Formation energy and minimum optical phonon frequency across crystals of two elements

The table below lists the formation energy and minimum optical phonon frequency of 10 crystals of two elements, calculated with MACE-MPA-0 in MACE.

| crystal | structure | formation energy (eV/atom) | min. optical phonon at Γ (cm⁻¹) |
|---|---|---|---|
| BaSi2 | CdI2 type | -0.34 | 131.7 |
| Ti3Al | P6_3/mmc | -0.29 | 125.3 |
| TiW2 | Fmmm | -0.04 | 115.1 |
| Ni5Pt | C2/m | -0.04 | 111.8 |
| CoW7 | Im-3m | 0.12 | 93.7 |
| Sn3P4 | P-43m | 0.06 | 82.4 |
| Ti5Cu3 | P4/mmm | -0.10 | 78.1 |
| Ag5Sn | R32 | -0.01 | 54.7 |
| Ba3C | P6_3/mcm | 0.36 | 34.0 |
| Ag3P | ReO3 type | 0.24 | -67.8 |

- On the whole, the minimum optical phonon frequency runs against the formation energy. Where the formation energy is higher, the minimum optical phonon frequency is usually lower.
- Not every pair follows it, however. For CoW7 the formation energy is 0.12 eV/atom and for Ti5Cu3 it is -0.10 eV/atom, so CoW7 has the higher formation energy, but its minimum optical phonon frequency of 93.7 cm⁻¹ is higher than the 78.1 cm⁻¹ found for Ti5Cu3.
- No crystal here exceeds BaSi2 in minimum optical phonon frequency, and none falls below Ag3P, whose value of -67.8 cm⁻¹ compares with 131.7 cm⁻¹ for BaSi2.

The phonon frequencies below include negative entries, which by convention mark imaginary modes and indicate that this form of the structure is not stable.